**Lattice parameter a, band gap and density of selected crystals of space group I-43m**

The table below lists lattice parameter a, band gap and density for 9 crystals of space group I-43m, calculated with r2SCAN in the unnamed plane-wave code.

| crystal | a (Å) | band gap (eV) | density (g/cm³) |
|---|---|---|---|
| Fe | 8.89 | 0.0 | 7.7 |
| GaIn3P4 | 6.84 | 0.0 | 5.6 |
| Co | 8.57 | 0.0 | 9.0 |
| Na3SbSe4 | 7.50 | 1.4 | 4.0 |
| Na3PSe4 | 7.31 | 1.5 | 3.5 |
| Na3NbSe4 | 7.46 | 1.6 | 3.8 |
| Na3TaSe4 | 7.47 | 2.0 | 4.5 |
| Na3SbS4 | 7.18 | 2.4 | 2.9 |
| K3SbS4 | 7.75 | 2.7 | 2.6 |

As band gap goes up, density mostly goes down: entries with a larger band gap usually show a lower density. Compare Na3TaSe4 with Na3PSe4: band gap 2.0 eV against 1.5 eV, so Na3TaSe4 has the larger band gap. Its density, 4.5 g/cm³, is still higher than the 3.5 g/cm³ of Na3PSe4. 3 of the crystals contain antimony. Their mean density is 3.2 g/cm³, compared with 5.7 g/cm³ for the rest.